**Overview of maximum atomic spin moment and density of states near the Fermi level for crystals that contain vanadium**

Below are 19 crystals that contain vanadium with their maximum atomic spin moment and density of states near the Fermi level. All values were calculated with r2SCAN in VASP.

<table>
<tr><th>crystal</th><th>structure</th><th>max. spin moment of an atom (μB)</th><th>DOS within 0.2 eV of the Fermi level (states/eV per atom)</th></tr>
<tr><td>HfVO4</td><td>P4/mmm</td><td>1.10</td><td>0.1</td></tr>
<tr><td>CaVO3</td><td>cubic perovskite</td><td>0.95</td><td>0.3</td></tr>
<tr><td>VZnCu2S4</td><td>I-4</td><td>1.35</td><td>0.3</td></tr>
<tr><td>VCdO3</td><td>I4/mcm</td><td>1.04</td><td>0.3</td></tr>
<tr><td>La3V3Tl2C2</td><td>P-4m2</td><td>2.43</td><td>0.4</td></tr>
<tr><td>Zr3V2N5</td><td>Immm</td><td>2.02</td><td>0.4</td></tr>
<tr><td>Nb2VN3</td><td>Immm</td><td>1.87</td><td>0.4</td></tr>
<tr><td>Sc3V3Tl2C2</td><td>P-4m2</td><td>1.92</td><td>0.4</td></tr>
<tr><td>VO2</td><td>rutile</td><td>1.12</td><td>0.5</td></tr>
<tr><td>V2O3</td><td>R-3c</td><td>1.90</td><td>0.5</td></tr>
<tr><td>VNiO3</td><td>R-3</td><td>1.60</td><td>0.5</td></tr>
<tr><td>LaVO3</td><td>R-3c</td><td>1.81</td><td>0.5</td></tr>
<tr><td>VW3N4</td><td>P3m1</td><td>0.88</td><td>0.6</td></tr>
<tr><td>VRh2Sn</td><td>I4/mmm</td><td>1.71</td><td>0.7</td></tr>
<tr><td>V3CdN</td><td>Pm-3m</td><td>1.20</td><td>0.7</td></tr>
<tr><td>V2Co4Si3Ge</td><td>Amm2</td><td>2.01</td><td>0.8</td></tr>
<tr><td>VPt4Ge</td><td>P-6m2</td><td>1.64</td><td>0.8</td></tr>
<tr><td>V3Si</td><td>P6_3/mmc</td><td>0.32</td><td>0.8</td></tr>
<tr><td>TiVSi</td><td>half-Heusler</td><td>2.68</td><td>0.8</td></tr>
</table>

Comparing maximum atomic spin moment with density of states near the Fermi level across these crystals, I find no recognisable pattern. The maximum atomic spin moment ranges from 0.32 μB for V3Si up to 2.68 μB for TiVSi.